Results for crystals of three elements: volume per atom and density

Here we turn to 18 crystals of three elements. Their volume per atom and density, as listed in the table, come from calculations with r2SCAN0 performed in the unnamed plane-wave code.

```json
[
  {"crystal": "LiAlSe2 (I-42d)", "volume per atom (Å³)": 22.927, "density (g/cm³)": 3.474},
  {"crystal": "LaVO4 (I4_1/a)", "volume per atom (Å³)": 13.268, "density (g/cm³)": 5.295},
  {"crystal": "Ca3V2O8 (C2/m)", "volume per atom (Å³)": 12.729, "density (g/cm³)": 3.513},
  {"crystal": "Cs2Pb2O3 (R-3m)", "volume per atom (Å³)": 26.771, "density (g/cm³)": 6.453},
  {"crystal": "Cs2Sn2O3 (R-3m)", "volume per atom (Å³)": 25.737, "density (g/cm³)": 5.081},
  {"crystal": "LiAlTe2 (I-42d)", "volume per atom (Å³)": 29.754, "density (g/cm³)": 4.034},
  {"crystal": "Ca3Nb2O8 (C2/m)", "volume per atom (Å³)": 14.406, "density (g/cm³)": 3.849},
  {"crystal": "GePb4Te5 (R-3m)", "volume per atom (Å³)": 32.771, "density (g/cm³)": 7.800},
  {"crystal": "Cu8Se3O (F-43m)", "volume per atom (Å³)": 20.710, "density (g/cm³)": 5.087},
  {"crystal": "MgCdS2 (Cm)", "volume per atom (Å³)": 23.754, "density (g/cm³)": 3.510},
  {"crystal": "TiPtGe (half-Heusler)", "volume per atom (Å³)": 17.181, "density (g/cm³)": 10.167},
  {"crystal": "YVO4 (I4_1/a)", "volume per atom (Å³)": 11.607, "density (g/cm³)": 4.861},
  {"crystal": "AlAgSe2 (P-4m2)", "volume per atom (Å³)": 24.432, "density (g/cm³)": 4.975},
  {"crystal": "TiPdGe (half-Heusler)", "volume per atom (Å³)": 16.903, "density (g/cm³)": 7.431},
  {"crystal": "Cs2Ge2O3 (R-3m)", "volume per atom (Å³)": 23.289, "density (g/cm³)": 4.676},
  {"crystal": "Cu8SeO3 (F-43m)", "volume per atom (Å³)": 15.273, "density (g/cm³)": 5.756},
  {"crystal": "GaAgSe2 (P-4m2)", "volume per atom (Å³)": 24.611, "density (g/cm³)": 5.660},
  {"crystal": "MgCdTe2 (Cm)", "volume per atom (Å³)": 34.079, "density (g/cm³)": 4.774}
]
```

Ordering the crystals by volume per atom does not bring any clear order into their values of density. Expressed as a formula, density equals the mean atomic mass in u divided by the volume per atom in Å³, multiplied by 1.6605 to give g/cm³. Of the crystals listed, TiPtGe has the highest density, at 10.167 g/cm³, and LiAlSe2 the lowest, at 3.474 g/cm³.